## A table of work function and density of states near the Fermi level for films that contain rhodium

In this example we consider 16 films that contain rhodium. For each of them the work function and density of states near the Fermi level were calculated at the r2SCAN level using GPAW 26.7.0, and the results are collected in the following table. These calculations start from crystal structures that had been relaxed with PBEsol.

```
crystal,crystal structure,film,work function (eV),DOS within 0.2 eV of the Fermi level (states/eV per atom)
Pt2Rh3(111),–,"11 Å, Pt at the surface",5.5,1.1
RhO2(001),rutile,7.7 Å,5.5,0.8
Rh3W(0001),P6_3/mmc,10.8 Å,5.2,1.0
Au2Rh3(111),–,"11 Å, Au at the surface",5.1,1.1
Rh2Ir3(111),–,"11 Å, Rh at the surface",5.1,1.3
AlNiCuRh(110),Pmm2,8.6 Å,4.9,0.8
Rh2Ru3(111),–,"11 Å, Rh at the surface",4.9,1.2
TiAlCoRh(110),P4mm,6.4 Å,4.8,0.5
Al4CuRh(101),–,"8 Å, Rh at the surface",4.7,0.4
Rh2P(111),antifluorite,19.0 Å,4.6,0.3
RhGe(001),P2_13,7.3 Å,4.6,0.6
Al7Pt2Rh2(001),–,"9 Å, Pt at the surface",4.6,0.4
Al9Rh2(001),–,"9 Å, Al at the surface",4.5,0.4
RhB(10-10),NiAs type,8.7 Å,4.3,0.2
LaRhSi3(100),I4mm,4.2 Å,4.1,0.6
La2CdRh2(100),P4/mbm,7.6 Å,2.4,0.6
```

The table suggests a connection between work function and density of states near the Fermi level. Crystals with a larger work function usually show a higher density of states near the Fermi level as well. The tendency does not hold for every pair. Compare Rh2P(111) and La2CdRh2(100): Rh2P(111) has the larger work function (4.6 eV against 2.4 eV), while its density of states near the Fermi level is lower (0.3 states/eV per atom against 0.6 states/eV per atom). Of the crystals in the table, Rh2Ir3(111) has the highest density of states near the Fermi level, 1.3 states/eV per atom, and RhB(10-10) has the lowest, 0.2 states/eV per atom.